Ionisation energy, minimum direct gap and electron affinity of films with (100) faces: calculated values

This exercise uses calculated data for 10 films with (100) faces. The table gives ionisation energy, minimum direct gap and electron affinity, obtained with LDA in VASP. All crystal structures had been optimized with PBEsol before the calculations.

| crystal | crystal structure | film | ionisation energy (eV) | minimum direct gap (eV) | electron affinity (eV) |
|---|---|---|---|---|---|
| GeSnO4(100) | – | 10 Å, O at the surface | 8.06 | 0.6 | 7.45 |
| Al3As2P(100) | I-4m2 | 4.0 Å | 5.87 | 2.0 | 4.00 |
| ZnCd2SeS2(100) | I-4m2 | 4.1 Å | 5.83 | 1.9 | 3.98 |
| Al2In3As5(100) | Imm2 | 8.4 Å | 5.32 | 1.1 | 4.23 |
| Si5Ge(100) | Imm2 | 3.9 Å, H-capped | 5.19 | 2.0 | 3.22 |
| GaIn2As3(100) | I-4m2 | 6.3 Å | 5.06 | 0.7 | 4.87 |
| Pb2SeS(100) | Pmn2_1 | 8.6 Å | 4.75 | 1.1 | 3.81 |
| GeSn(100) | Pmma | 6.5 Å, H-capped | 4.69 | 1.2 | 3.89 |
| RbLiSe(100) | P4/nmm | 20.5 Å | 4.19 | 2.1 | 2.15 |
| BaCdAsF(100) | P4/nmm | 6.6 Å | 3.78 | 0.7 | 3.22 |

Of all the crystals, GeSnO4(100) has the largest electron affinity, with 7.45 eV. At the other end stands RbLiSe(100), with 2.15 eV. Compare any two crystals in the table. In most cases, the one with the larger electron affinity also has the higher ionisation energy. GaIn2As3(100) and ZnCd2SeS2(100) run against this tendency. Although GaIn2As3(100) has the larger electron affinity (4.87 eV, compared with 3.98 eV for ZnCd2SeS2(100)), its ionisation energy of 5.06 eV is lower than the 5.83 eV of ZnCd2SeS2(100).